Point defects in crystals that contain aluminium: maximum atomic spin moment and gap between filled and empty levels

We calculate the maximum atomic spin moment and gap between filled and empty levels of 9 point defects in crystals that contain aluminium with r2SCAN, using VASP, and collect the results in the table below.

| crystal | crystal structure | defect | max. spin moment of an atom (μB) | gap between filled and empty levels (eV) |
|---|---|---|---|---|
| MgAl2O4 | Cmcm | Fe-doped, cell of 42 atoms | 3.6 | 0.985 |
| AlAs | wurtzite | Al-on-As antisite, cell of 36 atoms | 0.2 | 0.000 |
| Al2SiO5 | Pnma | Cd-doped, cell of 32 atoms | 0.2 | 0.017 |
| Sr6AlGaN6 | P-6 | Si-doped, cell of 28 atoms | 0.2 | 0.000 |
| ScAlN2 | Pna2_1 | N vacancy (site 1 of 2), cell of 31 atoms | 0.2 | 0.421 |
| AlAgO2 | Pna2_1 | Zn-doped, cell of 32 atoms | 0.1 | 0.000 |
| Al2GaInN4 | P-42m | In vacancy, cell of 63 atoms | 0.5 | 0.743 |
| Sc5Al3N8 | P-6m2 | 12.5% C | 0.4 | 0.197 |
| ScAlO3 | Pnma | 25% Hf | 0.3 | 0.000 |

The gap between filled and empty levels and the maximum atomic spin moment follow a common tendency, with a larger gap between filled and empty levels generally going with a larger maximum atomic spin moment. The tendency does not hold for Cd-doped Al2SiO5 and ScAlO3 with 25% Hf. With a gap between filled and empty levels of 0.017 eV, Cd-doped Al2SiO5 exceeds ScAlO3 with 25% Hf (0.000 eV) in this respect, but its maximum atomic spin moment of 0.2 μB is smaller than that of ScAlO3 with 25% Hf, which is 0.3 μB.